The table lists the densities of 15 crystals that contain fluorine, which I calculated with PBE in the unnamed plane-wave code. The mean atomic mass is not a calculated result but follows from the formula.

| crystal | structure | density (g/cm³) | mean atomic mass (u) |
|---|---|---|---|
| TeF3 | P4/mmm | 3.35 | 46.1 |
| CaBeF2 | Fd-3m | 2.21 | 21.8 |
| CuF | CsCl type | 6.28 | 41.3 |
| Ca3F | P4/mmm | 1.66 | 34.8 |
| ZnPb6F | Fm-3m | 7.10 | 165.9 |
| PdGe3F4 | Pm-3m | 5.21 | 50.0 |
| Ni3F | I4/mmm | 7.27 | 48.8 |
| Y3Si2F | P4mm | 4.22 | 57.0 |
| LaScF2 | P4/mmm | 5.29 | 55.5 |
| LiF | P4_32_12 | 2.11 | 13.0 |
| IrF2 | rutile | 9.40 | 76.7 |
| KF | P4/mmm | 2.79 | 29.0 |
| CdF2 | rutile | 5.20 | 50.1 |
| TaF | rock salt | 11.99 | 100.0 |
| Co4F | Pm-3m | 6.93 | 50.9 |

In general, where the mean atomic mass is higher, the density tends to be higher too. One exception is Y3Si2F: its mean atomic mass is higher than that of Ni3F (57.0 u against 48.8 u), yet its density is lower (4.22 g/cm³ against 7.27 g/cm³). Y3Si2F is less dense than Ni3F even though its atoms are heavier. The reason is that they take up more room, with a volume per atom of 22.4 Å³ against 11.1 Å³. CdF2 likewise does not follow the tendency when compared with CuF. Its mean atomic mass is higher (50.1 u versus 41.3 u), but its density is lower (5.20 g/cm³ versus 6.28 g/cm³). More room per atom explains why CdF2 is less dense than CuF. Its volume per atom of 16.0 Å³, against 10.9 Å³, more than makes up for its heavier atoms. Of all entries, TaF shows the highest density, at 11.99 g/cm³, while the lowest density belongs to Ca3F, at 1.66 g/cm³.